Table of minimum direct gap, ionisation energy and electron affinity for films with (110) faces

The table lists 6 films with (110) faces together with their minimum direct gap, ionisation energy and electron affinity. All values were calculated with optB88-vdW in SIESTA. Before these calculations, all structures had been relaxed with r2SCAN.

```json
[
  {"crystal": "Rb2SiF6(110)", "crystal structure": "Fm-3m", "film": "5.9 Å", "minimum direct gap (eV)": 7.0, "ionisation energy (eV)": 8.063, "electron affinity (eV)": 1.052},
  {"crystal": "InSb(110)", "crystal structure": "zinc blende", "film": "13.8 Å", "minimum direct gap (eV)": 0.5, "ionisation energy (eV)": 4.526, "electron affinity (eV)": 4.068},
  {"crystal": "Al4CO4(110)", "crystal structure": "Cmc2_1", "film": "9.6 Å", "minimum direct gap (eV)": 0.2, "ionisation energy (eV)": 4.320, "electron affinity (eV)": 4.153},
  {"crystal": "ZnSnSb2(110)", "crystal structure": "I-42d", "film": "4.4 Å", "minimum direct gap (eV)": 0.8, "ionisation energy (eV)": 4.846, "electron affinity (eV)": 4.290},
  {"crystal": "Ba2MgSO6(110)", "crystal structure": "Fm-3m", "film": "8.2 Å", "minimum direct gap (eV)": 1.1, "ionisation energy (eV)": 4.765, "electron affinity (eV)": 3.629},
  {"crystal": "SiGe(110)", "crystal structure": "zinc blende", "film": "7.8 Å, H-capped", "minimum direct gap (eV)": 1.4, "ionisation energy (eV)": 4.713, "electron affinity (eV)": 3.325}
]
```

Look at the column for the electron affinity. Its largest entry, 4.290 eV, is that of ZnSnSb2(110). Its smallest entry, 1.052 eV, is that of Rb2SiF6(110). There is a general trend between the minimum direct gap and the electron affinity. It is not strict, but a larger minimum direct gap mostly means a smaller electron affinity. An exception to the trend: ZnSnSb2(110) has a larger minimum direct gap than InSb(110) (0.8 eV against 0.5 eV), but a larger electron affinity (4.290 eV against 4.068 eV).